Calculated with PBE in CP2K 2026.2: Fermi velocity and density of states near the Fermi level of 8 crystals that contain zinc. The crystal structures were relaxed beforehand with PBEsol. No calculation went into the mean atomic mass. It is taken from the formula.

```
crystal             mean Fermi velocity (×10⁵ m/s)  DOS within 0.2 eV of the Fermi level (states/eV per atom)  mean atomic mass (u)
TiZn2Ni (P4/mmm)                               3.4                                                       0.85                 59.33
TiZn3 (Cu3Au type)                             3.7                                                       0.76                 61.00
Zn3Ni (P4/mmm)                                 6.6                                                       0.36                 63.71
ZnRu2Si (P4/mmm)                               3.9                                                       0.88                 73.90
ZnAl2Pt (P-3m1)                                8.3                                                       0.45                 78.61
ZnCoTe2 (R3m)                                  3.7                                                       0.50                 94.88
Zr2ZnPt (P4mm)                                 4.3                                                       0.60                110.73
ZrHfZn (I4mm)                                  3.5                                                       0.89                111.70
```

- Crystals with a higher density of states near the Fermi level mostly have a lower Fermi velocity.
- Against the trend, ZnRu2Si has a higher density of states near the Fermi level than TiZn3, 0.88 states/eV per atom against 0.76 states/eV per atom, and a Fermi velocity that is higher, 3.9 ×10⁵ m/s against 3.7 ×10⁵ m/s.
- The Fermi velocity ranges from 3.4 ×10⁵ m/s for TiZn2Ni to 8.3 ×10⁵ m/s for ZnAl2Pt.